We calculated the mean nearest-neighbour distance, maximum zone-centre phonon frequency without LO shift and minimum optical phonon frequency of 8 crystals of space group I4/mmm with PET-OMAD-S, using UPET. The results are collected in the table.

\begin{tabular}{lrrr}
\hline
crystal & mean nearest-neighbour distance (Å) & max. phonon at Γ, no LO shift (cm⁻¹) & min. optical phonon at Γ (cm⁻¹) \\
\hline
Zr2Cu & 2.82 & 200.03 & 123.6 \\
Ca2CdH6 & 2.07 & 1350.96 & -305.4 \\
ZrV2N3 & 2.00 & 659.46 & 76.8 \\
In2CuSn2 & 2.99 & 121.10 & 18.2 \\
TaNbAl2 & 2.80 & 316.53 & 199.5 \\
CaN2 & 1.61 & 1562.58 & 283.6 \\
Al3W2 & 2.62 & 360.63 & 110.6 \\
TaAl2Pt & 2.76 & 309.61 & 87.0 \\
\hline
\end{tabular}

Crystals with a larger mean nearest-neighbour distance mostly have a lower maximum zone-centre phonon frequency without LO shift. Compare Ca2CdH6 with ZrV2N3. The mean nearest-neighbour distance of Ca2CdH6 is larger (2.07 Å against 2.00 Å), while its maximum zone-centre phonon frequency without LO shift is higher (1350.96 cm⁻¹ against 659.46 cm⁻¹), contrary to the tendency. The largest mean nearest-neighbour distance in the table belongs to In2CuSn2, at 2.99 Å. The smallest belongs to CaN2, at 1.61 Å. By convention, imaginary phonon frequencies are listed in the table as negative numbers. Any such entry indicates that the structure, as built here, is not stable.